Table of electronic permittivity, band gap and static permittivity for crystals that contain aluminium

This table gives 11 crystals that contain aluminium with their electronic permittivity, band gap and static permittivity, calculated in the unnamed code with r2SCAN+D3(BJ).

```json
[
  {"crystal": "AlSb", "structure": "wurtzite", "electronic relative permittivity": 9.974, "band gap (eV)": 1.4, "static relative permittivity": 11.24},
  {"crystal": "AlAgO2", "structure": "R-3m", "electronic relative permittivity": 5.323, "band gap (eV)": 1.9, "static relative permittivity": 10.04},
  {"crystal": "Al2CuAgS4", "structure": "I-42m", "electronic relative permittivity": 5.671, "band gap (eV)": 1.9, "static relative permittivity": 7.72},
  {"crystal": "AlAgO2", "structure": "P6_3/mmc", "electronic relative permittivity": 5.323, "band gap (eV)": 1.9, "static relative permittivity": 10.04},
  {"crystal": "AlAs", "structure": "wurtzite", "electronic relative permittivity": 8.162, "band gap (eV)": 2.1, "static relative permittivity": 10.12},
  {"crystal": "Zn2AlCuS4", "structure": "I-42m", "electronic relative permittivity": 5.732, "band gap (eV)": 2.3, "static relative permittivity": 8.18},
  {"crystal": "Al2GaInN4", "structure": "P-42m", "electronic relative permittivity": 5.175, "band gap (eV)": 2.4, "static relative permittivity": 9.40},
  {"crystal": "ScAlGa4N6", "structure": "Cm", "electronic relative permittivity": 5.397, "band gap (eV)": 2.9, "static relative permittivity": 10.20},
  {"crystal": "Mg2AlAgS4", "structure": "I-42m", "electronic relative permittivity": 4.458, "band gap (eV)": 3.0, "static relative permittivity": 6.77},
  {"crystal": "AlSbO3", "structure": "R3m", "electronic relative permittivity": 4.732, "band gap (eV)": 3.6, "static relative permittivity": 16.42},
  {"crystal": "LaAlO3", "structure": "R-3c", "electronic relative permittivity": 4.405, "band gap (eV)": 4.4, "static relative permittivity": 25.86}
]
```

A larger band gap generally goes with a lower electronic permittivity here, though not in every case. Compare Zn2AlCuS4 and AlAgO2 (R-3m). Zn2AlCuS4 has a larger band gap (2.3 eV vs 1.9 eV), but its electronic permittivity is higher: 5.732 vs 5.323. Likewise, AlAs has a larger band gap than Al2CuAgS4 (2.1 eV vs. 1.9 eV) but a higher electronic permittivity (8.162 vs. 5.671). Band gap is largest for LaAlO3 (4.4 eV) and smallest for AlSb (1.4 eV).